We calculated the maximum atomic spin moment and density of 8 crystals of two elements with PBEsol. The calculations were run in VASP 6.6.1, and the results are collected in the table below.

| crystal | structure | max. spin moment of an atom (μB) | density (g/cm³) |
|---|---|---|---|
| CrSb | zinc blende | 3.132 | 5.273 |
| Fe3Ni2 | I4/mmm | 2.712 | 8.560 |
| Mn2Au | Fmmm | 3.104 | 12.029 |
| FeMo2 | CdI2 type | 2.306 | 9.760 |
| TiCo | P4/nmm | 0.963 | 6.834 |
| Co3C | R-3c | 0.754 | 8.482 |
| CrBe12 | I4/mmm | 1.582 | 2.525 |
| MnS | R-3m | 4.040 | 4.528 |

The density ranges from 2.525 g/cm³ for CrBe12 to 12.029 g/cm³ for Mn2Au. No clear connection between the maximum atomic spin moment and the density can be seen in these data. A similar maximum atomic spin moment does not guarantee a similar density. For CrSb and Mn2Au the maximum atomic spin moment is 3.132 μB and 3.104 μB, while the density is 5.273 g/cm³ and 12.029 g/cm³.